Computed density of states near the Fermi level and work function across films with (101) faces that contain silver

We report the density of states near the Fermi level and work function of 10 films with (101) faces that contain silver, calculated at the PBEsol level with VASP.

```
crystal         crystal structure                     film  DOS within 0.2 eV of the Fermi level (states/eV per atom)  work function (eV)
Th4CuAg(101)                    –   9 Å, Ag at the surface                                                      1.324               3.481
AgAu(101)                  P4/mmm                    7.0 Å                                                      0.270               4.937
AgO(101)                        –    8 Å, O at the surface                                                      0.579               5.532
Th4AgHg(101)                    –   9 Å, Hg at the surface                                                      1.373               3.555
Ag3SeO2(101)                    –   8 Å, Se at the surface                                                      0.373               5.199
Ni3Ag2Mo5(101)                  –  11 Å, Ag at the surface                                                      1.115               5.180
Th4AgAu(101)                    –   9 Å, Au at the surface                                                      1.318               3.395
Th2Ag(101)                      –   9 Å, Ag at the surface                                                      1.338               3.423
Ag3NO2(101)                     –    8 Å, N at the surface                                                      0.421               5.514
Th4ZnAg(101)                    –   9 Å, Zn at the surface                                                      1.368               3.393
```

A larger work function mostly goes with a lower density of states near the Fermi level, though not in every case. For AgO(101) and AgAu(101), the trend is reversed: 5.532 eV against 4.937 eV in work function, but 0.579 states/eV per atom against 0.270 states/eV per atom in density of states near the Fermi level, so the density of states near the Fermi level of AgO(101) is higher. With a work function of 5.199 eV, Ag3SeO2(101) is close to Ni3Ag2Mo5(101) (5.180 eV). Their densities of states near the Fermi level, however, are 0.373 states/eV per atom and 1.115 states/eV per atom.